Distance to the site's neighbours and change in volume per atom in a set of point defects in crystals that contain nitrogen

For 6 point defects in crystals that contain nitrogen, I calculated distance to the site's neighbours and change in volume per atom with PBEsol in VASP 6.6.1, and the table collects them.

```
crystal,crystal structure,defect,mean distance to neighbours (Å),change in volume (%)
Y2Sc3N5,C2/m,16.7% Zr,2.25,-1.7
Hf3TiC2N2,R3m,16.7% Zr,2.28,0.5
Sc2InN3,P-3m1,"Pb-doped, cell of 36 atoms",2.33,0.8
Ti2CN,R-3m,"F-doped, cell of 28 atoms",2.28,1.5
Nb3CN2,P-6m2,"P-doped, cell of 24 atoms",2.35,3.5
AlIn2N3,Cm,16.7% Si,1.82,-0.1
```

Of all entries, P-doped Nb3CN2 shows the largest distance to the site's neighbours, 2.35 Å, and AlIn2N3 with 16.7% Si the smallest, 1.82 Å. In general, a larger distance to the site's neighbours comes with a larger change in volume per atom in this table. Against the tendency, Y2Sc3N5 with 16.7% Zr and AlIn2N3 with 16.7% Si stand the other way round in change in volume per atom: Y2Sc3N5 with 16.7% Zr has the larger distance to the site's neighbours (2.25 Å vs. 1.82 Å), but a change in volume per atom of -1.7 %, which is smaller than -0.1 %.